# Calculated electron affinity, minimum direct gap and ionisation energy of films that contain lithium

For 16 films that contain lithium, the electron affinity, minimum direct gap and ionisation energy were calculated with HSE06@PBE, using GPAW. The results are given in the following table. The crystal structures had been relaxed beforehand with r2SCAN.

```
crystal           crystal structure    film  electron affinity (eV)  minimum direct gap (eV)  ionisation energy (eV)
CaLiN(010)                     Pnma   3.6 Å                   2.062                      1.3                     3.1
Li9Bi2Sb(001)                  Immm  14.0 Å                   2.832                      1.3                     4.1
LiBC(11-20)                P6_3/mmc   5.5 Å                   2.986                      1.4                     4.4
LiMgAs(110)            half-Heusler  11.0 Å                   2.903                      2.1                     5.0
CsLiS(11-20)               P6_3/mmc   6.4 Å                   1.565                      2.8                     4.3
LiInO2(110)                I4_1/amd   6.1 Å                   3.559                      3.1                     6.7
NaLiSiH6(110)                 F-43m   5.0 Å                   2.409                      3.3                     5.6
Li2S(11-20)                P6_3/mmc   5.8 Å                   1.790                      3.9                     5.7
Li2O(111)              antifluorite  13.2 Å                   0.887                      4.3                     5.2
Na5LiC6(010)                   Imm2  18.2 Å                   1.087                      4.5                     5.6
Li2HCl(11-20)                  R-3m  11.6 Å                   1.540                      4.8                     6.1
Li2TaNbO6(11-20)                R-3  10.3 Å                   3.025                      5.2                     8.2
CaLi2SiO4(100)                I-42m   5.0 Å                   2.670                      5.2                     7.9
Li2GeO3(100)                 Cmc2_1   4.8 Å                   1.825                      5.5                     7.3
LiNbO3(11-20)                   R3c   5.1 Å                   1.959                      5.5                     7.5
Li2SO4(100)                  P2_1/c   8.1 Å                   0.902                      7.6                     8.5
```

- The highest ionisation energy in the table was found for Li2SO4(100) (8.5 eV), the lowest for CaLiN(010) (3.1 eV).
- The ionisation energy and the minimum direct gap tended to rise together: where the ionisation energy was higher, the minimum direct gap was usually larger as well.
- This did not hold for LiInO2(110) and Na5LiC6(010). The ionisation energy of LiInO2(110), 6.7 eV, exceeded that of Na5LiC6(010), 5.6 eV, but the minimum direct gap of LiInO2(110) was smaller, at 3.1 eV against 4.5 eV.
- The 7 crystals that contain oxygen had a mean ionisation energy of 7.3 eV, against 4.9 eV for the others.